**Table of formation energy and density for crystals that contain titanium**

This table gives the formation energy and density for 6 crystals that contain titanium. The values come from calculations with PBEsol, done in VASP. The mean atomic mass depends only on the formula, not on the calculations.

\begin{tabular}{lrrr}
\hline
crystal & mean atomic mass (u) & formation energy (eV/atom) & density (g/cm³) \\
\hline
Hf3Ti2W3C4 (P3m1) & 102.56 & -0.2361 & 12.408 \\
TiTaNb2Co4 (Amm2) & 81.30 & -0.2224 & 10.108 \\
TiNbAl2Ru4 (Pmm2) & 74.88 & -0.3906 & 8.660 \\
La2TiGaS6 (Fm-3m) & 58.78 & -1.3649 & 4.787 \\
TiNbSi (P3m1) & 56.29 & -0.1156 & 5.580 \\
NaTi2O4 (Pnma) & 26.10 & -2.8666 & 4.187 \\
\hline
\end{tabular}

- At the top of the range in density stands Hf3Ti2W3C4, with 12.408 g/cm³. At the bottom stands NaTi2O4, with 4.187 g/cm³.
- The mean atomic mass and the density tend to rise together. Where the mean atomic mass is higher, the density is mostly higher too.
- La2TiGaS6 and TiNbSi go against this tendency. The mean atomic mass of La2TiGaS6 is higher, 58.78 u against 56.29 u. Yet its density is lower, 4.787 g/cm³ against 5.580 g/cm³.
- Density is mean atomic mass divided by volume per atom. The atoms of La2TiGaS6 are heavier than those of TiNbSi. But the volume per atom is 20.4 Å³ against 16.7 Å³. This is why La2TiGaS6 is less dense.